### Computed bulk modulus, mean nearest-neighbour distance and elastic constant C13 across crystals of space group P-4m2 that contain carbon

Calculations with PET-OMat-S in UPET give the bulk modulus, mean nearest-neighbour distance and elastic constant C13 shown here. The set holds 10 crystals of space group P-4m2 that contain carbon.

```
crystal      bulk modulus (GPa)  mean nearest-neighbour distance (Å)  C13 (GPa)
GePb2C                    53.51                                2.491       45.4
GePb4C3                   63.52                                2.401       49.8
Y3V3Tl2C2                 84.10                                2.395       42.1
HfSiC2                   168.35                                2.003      126.8
HfTaC2                   187.32                                2.113      157.6
Sc2Pd3Ru3C2              191.22                                2.228      130.1
In2Co3Ni3C2              197.28                                2.082      133.4
SnC3                     199.58                                1.806      158.5
GeC3                     247.63                                1.731      123.3
SiC3                     262.93                                1.699      123.6
```

Mean nearest-neighbour distance spans from 1.699 Å for SiC3 to 2.491 Å for GePb2C. So GePb2C has the largest mean nearest-neighbour distance and SiC3 the smallest mean nearest-neighbour distance. Bulk modulus and mean nearest-neighbour distance tend to move in opposite directions. Where the bulk modulus is higher, the mean nearest-neighbour distance is mostly smaller. Sc2Pd3Ru3C2 goes against this. Its bulk modulus is higher than that of HfSiC2, 191.22 GPa against 168.35 GPa. Yet its mean nearest-neighbour distance is larger: 2.228 Å against 2.003 Å. In the series SiC3 1.699 Å, GeC3 1.731 Å, SnC3 1.806 Å, only one element is replaced, down the same group. The mean nearest-neighbour distance grows step by step.